### Crystals of two elements: density, mean nearest-neighbour distance and density of states near the Fermi level

Here are density, mean nearest-neighbour distance and density of states near the Fermi level for 18 crystals of two elements. None of these are measured. They were calculated with PBEsol in ABINIT 10.8.3. Mean atomic mass comes from the formula alone. No calculation is needed.

| crystal | structure | density (g/cm³) | mean atomic mass (u) | mean nearest-neighbour distance (Å) | DOS within 0.2 eV of the Fermi level (states/eV per atom) |
|---|---|---|---|---|---|
| TiH2 | fluorite | 3.96 | 16.63 | 1.89 | 0.6 |
| BP | rock salt | 3.50 | 20.89 | 2.15 | 0.4 |
| TiC | P6_3/mmc | 4.19 | 29.94 | 2.07 | 0.1 |
| Ti2N | CdI2 type | 5.02 | 36.58 | 2.07 | 1.1 |
| Sc3O | P6_322 | 3.63 | 37.72 | 2.22 | 1.4 |
| TcO2 | I4_1/amd | 5.93 | 43.00 | 1.97 | 0.8 |
| YAl2 | cubic Laves | 3.99 | 47.62 | 2.92 | 0.6 |
| FeCo | CsCl type | 8.65 | 57.39 | 2.43 | 0.7 |
| VGe | P2_13 | 7.35 | 61.79 | 2.44 | 0.5 |
| LuB2 | P6/mmm | 10.04 | 65.53 | 2.10 | 0.3 |
| AlPd | P2_13 | 7.77 | 66.70 | 2.55 | 0.2 |
| OsB2 | P6_3/mmc | 13.10 | 70.62 | 1.97 | 0.3 |
| Y3O | P6_322 | 5.25 | 70.68 | 2.42 | 1.3 |
| ZrZn2 | cubic Laves | 7.66 | 73.99 | 2.72 | 1.2 |
| Nb2Mo5 | Fmmm | 9.92 | 95.08 | 2.70 | 0.5 |
| TaGe | P2_13 | 12.80 | 126.79 | 2.58 | 0.3 |
| LaSb | rock salt | 6.45 | 130.34 | 3.23 | 0.2 |
| TaW7 | Im-3m | 19.18 | 183.48 | 2.74 | 0.4 |

There is a tendency here. A higher mean atomic mass mostly means a larger mean nearest-neighbour distance. The tendency does not hold for Y3O and YAl2. The mean atomic mass is 70.68 u for Y3O and 47.62 u for YAl2. The mean nearest-neighbour distance is 2.42 Å for Y3O and 2.92 Å for YAl2, so smaller for Y3O. LaSb has the largest mean nearest-neighbour distance, at 3.23 Å. TiH2 has the smallest, at 1.89 Å.